This table covers 7 crystals of space group C2 that contain oxygen. Their density, lattice parameter c and minimum direct gap were calculated with WC using SIESTA 5.4.2.

| crystal | density (g/cm³) | c (Å) | minimum direct gap (eV) |
|---|---|---|---|
| Ti3Se2O4 | 2.763 | 6.69 | 1.38 |
| TiGe2O6 | 3.685 | 5.75 | 4.00 |
| Ge3Se2O4 | 4.198 | 5.72 | 1.02 |
| Cu4SiCO6 | 3.904 | 5.69 | 1.60 |
| Si2SnO6 | 3.744 | 5.61 | 3.26 |
| Li2TaNbO6 | 5.346 | 5.05 | 3.69 |
| SnC2O6 | 4.473 | 5.03 | 2.82 |

In most cases, a crystal whose lattice parameter c is larger has a lower density. Compared with Si2SnO6, Ge3Se2O4 has a larger lattice parameter c, 5.72 Å against 5.61 Å. Even so, its density of 4.198 g/cm³ is higher than that of Si2SnO6, 3.744 g/cm³. Of the crystals listed, Ti3Se2O4 has the largest lattice parameter c, 6.69 Å, and SnC2O6 the smallest, 5.03 Å.